**Table of band gap and formation energy for crystals that contain nitrogen**

Listed here are 8 crystals that contain nitrogen with their band gap and formation energy, all calculated with rVV10 using the unnamed code.

```
crystal,structure,band gap (eV),formation energy (eV/atom)
Te3C4N5,P-1,0.00,0.51
CoBN2,P-6m2,0.00,0.12
BSbN2,Cm,0.00,0.00
In2BrN,P-6m2,0.00,-0.09
InB3N4,Imm2,0.42,-0.11
AlGaBN3,P-3m1,1.42,-0.22
Ga2BrN,P-6m2,0.37,-0.28
AlBN2,Cm,0.91,-0.84
```

On the whole, a higher formation energy goes with a smaller band gap. Compare InB3N4 with Ga2BrN: the formation energy is -0.11 eV/atom for InB3N4 and -0.28 eV/atom for Ga2BrN, so higher for InB3N4, whereas the band gap of InB3N4, 0.42 eV, is larger than that of Ga2BrN, 0.37 eV.